Gallium-doped crystals: substitution energy and change in volume per atom

We compute the substitution energy and change in volume per atom of 16 gallium-doped crystals with PET-OMat-S, using UPET 0.3.1, and collect the results in the table.

<table>
<tr><th>crystal</th><th>crystal structure</th><th>defect</th><th>substitution energy (eV)</th><th>change in volume (%)</th></tr>
<tr><td>Ti4Si3Ge</td><td>Fmmm</td><td>Ga-doped, cell of 32 atoms</td><td>0.1</td><td>-0.522</td></tr>
<tr><td>Sn2SeS3</td><td>Ima2</td><td>Ga-doped, cell of 24 atoms</td><td>0.4</td><td>-1.642</td></tr>
<tr><td>HgS</td><td>zinc blende</td><td>Ga-doped, cell of 54 atoms</td><td>-1.4</td><td>-0.763</td></tr>
<tr><td>Cu2GeO4</td><td>I4_1/amd</td><td>Ga-doped, cell of 28 atoms</td><td>0.2</td><td>-0.111</td></tr>
<tr><td>FeCoNi</td><td>I4mm</td><td>Ga-doped, cell of 27 atoms</td><td>-0.6</td><td>0.500</td></tr>
<tr><td>MgZnO2</td><td>P3m1</td><td>Ga-doped, cell of 32 atoms</td><td>0.2</td><td>0.786</td></tr>
<tr><td>Zn3N2</td><td>Ia-3</td><td>Ga-doped, cell of 40 atoms</td><td>-0.2</td><td>0.342</td></tr>
<tr><td>WSi2</td><td>I4/mmm</td><td>Ga-doped, cell of 27 atoms</td><td>0.7</td><td>0.681</td></tr>
<tr><td>TaSi4C5</td><td>P3m1</td><td>Ga-doped, cell of 40 atoms</td><td>0.3</td><td>-0.713</td></tr>
<tr><td>Sn4As3</td><td>R-3m</td><td>Ga-doped, cell of 28 atoms</td><td>0.2</td><td>-1.978</td></tr>
<tr><td>PbO2</td><td>P4_2/mnm</td><td>Ga-doped, cell of 24 atoms</td><td>-0.5</td><td>-3.539</td></tr>
<tr><td>Mg2ZnO3</td><td>P-3m1</td><td>Ga-doped, cell of 24 atoms</td><td>1.4</td><td>2.247</td></tr>
<tr><td>Ge2SiN4</td><td>Cc</td><td>Ga-doped, cell of 28 atoms</td><td>0.4</td><td>0.950</td></tr>
<tr><td>Si3C</td><td>P-4m2</td><td>Ga-doped, +1.2% biaxial strain in the (001) plane, cell of 32 atoms</td><td>0.6</td><td>1.123</td></tr>
<tr><td>CoSi</td><td>P2_13</td><td>Ga-doped, cell of 32 atoms</td><td>0.7</td><td>0.874</td></tr>
<tr><td>Zn2CdSe3</td><td>P3m1</td><td>Ga-doped, cell of 24 atoms</td><td>0.8</td><td>1.432</td></tr>
</table>

The substitution energy reaches its maximum for Ga-doped Mg2ZnO3 (1.4 eV) and its minimum for Ga-doped HgS (-1.4 eV). Crystals with a higher substitution energy mostly have a larger change in volume per atom as well.

An exception is Ga-doped Sn2SeS3, whose substitution energy of 0.4 eV is higher than that of Ga-doped FeCoNi (-0.6 eV), while its change in volume per atom, -1.642 %, is smaller than that of Ga-doped FeCoNi, 0.500 %. Ga-doped WSi2 and Ga-doped Ge2SiN4 likewise break the pattern. Ga-doped WSi2 shows the higher substitution energy, 0.7 eV compared with 0.4 eV, but its change in volume per atom is smaller, at 0.681 % compared with 0.950 % for Ga-doped Ge2SiN4.